## Table of band gaps for crystals with the rock-salt structure that contain chlorine

The following table contains the band gaps of 7 crystals with the rock-salt structure that contain chlorine. None of the values are measured. They were obtained from calculations with GLLB-SC in GPAW. The crystal structures were relaxed beforehand with a different method, PBEsol. While the other quantities were calculated, the mean atomic mass is obtained simply from the formula.

```
crystal,band gap (eV),mean atomic mass (u)
LiCl,10.63,21.20
NaCl,9.54,29.22
KCl,9.97,37.27
RbCl,9.76,60.46
AgCl,2.36,71.66
CsCl,9.33,84.18
TlCl,4.06,119.91
```

The values of band gap span the interval between AgCl, at 2.36 eV, and LiCl, at 10.63 eV. As a rule, though not without exceptions, the crystals whose band gap is larger are those whose mean atomic mass is lower. A case that does not fit is that of KCl and NaCl. The band gap is 9.97 eV for KCl and 9.54 eV for NaCl, and the mean atomic mass is 37.27 u and 29.22 u, so the crystal with the larger band gap here has the higher mean atomic mass. The band gap does not change in one direction along the series LiCl 10.63 eV, NaCl 9.54 eV, KCl 9.97 eV, RbCl 9.76 eV, CsCl 9.33 eV, even though only one element is replaced by the next one down its group.